Below are effective hole mass, band gap and effective electron mass for 11 crystals of space group C2. These are calculated values, obtained with PBEsol in Quantum ESPRESSO 7.5.

| crystal | hole mass (mₑ) | band gap (eV) | electron mass (mₑ) |
|---|---|---|---|
| Ga4N3F3 | 1.226 | 1.34 | 0.20 |
| Cd6TeSe3S2 | 0.162 | 0.51 | 0.06 |
| Al2In5N7 | 0.212 | 0.53 | 0.08 |
| ScInSi2O7 | 2.252 | 3.65 | 0.52 |
| Al8Ga2Sb5AsP4 | 0.198 | 0.67 | 0.17 |
| TiHg4GeSe8 | 0.890 | 0.67 | 0.17 |
| NaLiTa2Ge2O10 | 4.357 | 3.42 | 0.64 |
| Sc6GaInN8 | 0.534 | 0.81 | 0.44 |
| Mg2Zn3HgO6 | 0.506 | 0.58 | 0.17 |
| Sc4N3F3 | 2.514 | 1.86 | 1.85 |
| B5Sb2AsN2 | 0.750 | 0.79 | 0.27 |

The band gap and the effective electron mass tend to increase together in this table. ScInSi2O7 and Sc4N3F3 go against this tendency. ScInSi2O7 has the larger band gap of the two (3.65 eV against 1.86 eV). Yet its effective electron mass is smaller: 0.52 mₑ against 1.85 mₑ. The 3 crystals that contain oxygen have a mean band gap of 2.55 eV. The others have a mean of 0.90 eV.

Measured band gaps are usually larger than those from PBEsol. The calculations say nothing about whether each crystal can be made. Some of them exist only on paper.